The table below lists the transverse speed of sound and elastic constant C12 of 11 crystals of space group Pm-3m, as I calculated them with SevenNet-l3i5 in SevenNet 0.13.0.

```
crystal,transverse speed of sound (km/s),C12 (GPa)
Te,1.047,32.8
La3ZrO,1.634,46.4
MgZn3Se4,2.377,50.2
Ca3PbO,2.602,41.1
ZnCu3O4,2.647,148.5
Fe4N,2.655,498.9
Ca3MgO,3.104,22.0
Hf3TiN4,3.255,154.2
MgSc3O,3.400,81.9
Mn4N,3.441,64.0
VMn3N,3.781,21.3
```

The transverse speed of sound and the elastic constant C12 do not appear to be related in any clear way here. In this table the highest elastic constant C12 belongs to Fe4N, with 498.9 GPa, and the lowest elastic constant C12 to VMn3N, with 21.3 GPa.